The table below gives the density of states near the Fermi level and work function of 8 films that contain nitrogen, as calculated with vdW-DF in SIESTA 5.4.2. The calculations were done on structures that had previously been relaxed with PBEsol.

\begin{tabular}{lrrrr}
\hline
crystal & crystal structure & film & DOS within 0.2 eV of the Fermi level (states/eV per atom) & work function (eV) \\
\hline
Ta2WCN2(010) & Amm2 & 4.4 Å & 0.9 & 3.920 \\
HfTi2N3(10-10) & P-3m1 & 10.6 Å & 0.4 & 3.775 \\
Sc2CuGeN4(11-20) & P-6m2 & 8.5 Å & 0.1 & 3.756 \\
Zr3HfN4(11-20) & P-6m2 & 6.3 Å & 0.6 & 3.205 \\
TiN(110) & rock salt & 8.9 Å & 0.4 & 2.932 \\
HfTiNbN3(010) & Imm2 & 4.4 Å & 0.5 & 2.579 \\
SrZn2N2(110) & P2/m & 5.1 Å & 0.1 & 2.174 \\
Sr3MnN3(0001) & P6\_3/m & 5.2 Å & 0.6 & 1.364 \\
\hline
\end{tabular}

Within this table, the work function gives no clear indication of the density of states near the Fermi level.